**Crystals that contain aluminium compared by maximum zone-centre phonon frequency without LO shift, elastic constant C33 and shear modulus**

The table below lists the maximum zone-centre phonon frequency without LO shift, elastic constant C33 and shear modulus of 16 crystals that contain aluminium, as calculated with PET-OMat-S in UPET 0.3.1.

| crystal | structure | max. phonon at Γ, no LO shift (cm⁻¹) | C33 (GPa) | shear modulus (GPa) |
|---|---|---|---|---|
| Al4SbAsP2 | R3m | 422 | 137.1 | 36 |
| Mn2Al2GaPb | P4mm | 314 | 176.6 | 44 |
| Zn2AlCuSe4 | I-42m | 336 | 83.8 | 29 |
| Al7Cd | P4/mmm | 289 | 100.6 | 18 |
| NbAl2Ni | I-4m2 | 365 | 177.1 | 46 |
| TiAl2Ag | P4/mmm | 315 | 149.7 | 56 |
| MnAl2ReSn2 | P-4m2 | 299 | 210.1 | 51 |
| Al3Ga2As4P | R3m | 422 | 136.7 | 41 |
| Al2In2CoAu | R-3m | 335 | 92.8 | 32 |
| Nb3Al4C6 | R-3m | 785 | 376.1 | 128 |
| Ti2AlRu | P4/mmm | 310 | 164.7 | 46 |
| Al4As3P | R3m | 427 | 142.8 | 41 |
| Al4As3P | P3m1 | 423 | 145.2 | 41 |
| Al2CuPt | P4mm | 311 | 165.7 | 29 |
| Na2Al2SiPb | P4mm | 309 | 44.1 | 13 |
| AlGaIrRu | P4mm | 343 | 351.0 | 104 |

The elastic constant C33 and the shear modulus tend to increase together: where the elastic constant C33 is higher, the shear modulus is mostly higher too. An exception is Al2CuPt compared with Al3Ga2As4P: its elastic constant C33 is higher, 165.7 GPa against 136.7 GPa, yet its shear modulus, 29 GPa, is lower than the 41 GPa of Al3Ga2As4P. The same departure is seen for Mn2Al2GaPb relative to TiAl2Ag: with 176.6 GPa against 149.7 GPa, Mn2Al2GaPb has the higher elastic constant C33, and yet its shear modulus (44 GPa) is lower than that of TiAl2Ag (56 GPa).